### Computed minimum direct gaps of crystals that contain zinc

Calculated values (HSE06, VASP 6.6.1) of the minimum direct gaps are listed for 10 crystals that contain zinc. Structures: relaxed with PBEsol before these calculations. Mean atomic mass: taken from the formula, not from the calculations. Some of these crystals exist only on paper, and calculations of this kind do not show which of them can be made.

| crystal | structure | minimum direct gap (eV) | mean atomic mass (u) |
|---|---|---|---|
| Zn5Hg2TeS6 | R3m | 0.35 | 75 |
| ZnCdTe2 | P3m1 | 1.68 | 108 |
| CaHf2ZnO6 | P4/mmm | 1.70 | 56 |
| LiZnPTe4 | I-4 | 1.80 | 88 |
| Zn3CdSe4 | Pm | 2.18 | 78 |
| MgZnCdO3 | P-3m1 | 2.59 | 42 |
| Zn2SeS | R3m | 2.71 | 60 |
| ZnGeN2 | Pna2_1 | 3.17 | 42 |
| Ba2ZnWO6 | Fm-3m | 4.39 | 62 |
| ZnSi2SnO7 | C2 | 5.20 | 32 |

Minimum direct gap: maximum 5.20 eV (ZnSi2SnO7), minimum 0.35 eV (Zn5Hg2TeS6). In most cases, the crystal with the higher mean atomic mass has the smaller minimum direct gap.

Counterexample: Ba2ZnWO6 and MgZnCdO3. Mean atomic mass: 62 u and 42 u. Minimum direct gap: 4.39 eV and 2.59 eV. So Ba2ZnWO6 has the higher mean atomic mass and yet the larger minimum direct gap. The 3 crystals that contain tellurium have a mean minimum direct gap of 1.28 eV, the others one of 3.13 eV.